**On the gap between filled and empty levels, maximum shift of a host atom and defect formation energy of point defects in crystals that contain silicon**

The table lists gap between filled and empty levels, maximum shift of a host atom and defect formation energy for 12 point defects in crystals that contain silicon, calculated with r2SCAN in VASP 6.6.1.

```
crystal	crystal structure	defect	gap between filled and empty levels (eV)	max. shift of a host atom (Å)	defect formation energy (eV)
Si3Ge4Sn3	R3m	Ge-on-Si antisite (next to 1 Ge and 3 Si), cell of 30 atoms	0.0	0.047	-0.136
Si5Ge6Sn	Pm	Si-on-Ge antisite (site 6 of 6), cell of 24 atoms	0.5	0.032	0.010
SiGeSn2O8	C2/m	Ge-on-Sn antisite, cell of 36 atoms	2.1	0.131	0.018
Si7Ge	Cm	Si-on-Ge antisite, cell of 32 atoms	0.6	0.038	0.153
Si3Ge3N8	R-3m	Ge-on-Si antisite (4-fold site), cell of 28 atoms	2.4	0.079	2.122
ZrPtSi	Pnma	Si-on-Pt antisite, cell of 24 atoms	0.0	0.227	2.400
Si4Ge5Sn2C	Cm	Sn interstitial, cell of 25 atoms	0.2	1.490	3.009
Si2Sn3	Cm	Sn vacancy (site 1 of 6), cell of 29 atoms	0.0	2.720	3.082
Si5Ge2	R3m	Ge vacancy (site 2 of 4), cell of 41 atoms	0.0	2.256	3.273
Si3Ge2	R3m	Ge vacancy (site 4 of 4), cell of 29 atoms	0.0	2.213	3.292
Si5Ge7	Pm	Si interstitial, cell of 25 atoms	0.0	1.133	4.177
Si5SnN8	Pm	Sn interstitial, cell of 29 atoms	1.8	0.932	4.971
```

A higher defect formation energy mostly goes with a larger maximum shift of a host atom. This does not hold for the Sn interstitial in Si5SnN8 and the Sn vacancy in Si2Sn3. Although the Sn interstitial in Si5SnN8 has the higher defect formation energy (4.971 eV against 3.082 eV), its maximum shift of a host atom of 0.932 Å is smaller than the 2.720 Å of the Sn vacancy in Si2Sn3. Values of defect formation energy run from −0.136 eV (the Ge-on-Si antisite in Si3Ge4Sn3) up to 4.971 eV (the Sn interstitial in Si5SnN8). Averaged over the 9 crystals that contain germanium, the defect formation energy is 1.769 eV. For the rest it is 3.484 eV.

Defect energies are for neutral defects, with atoms exchanged with the pure elements.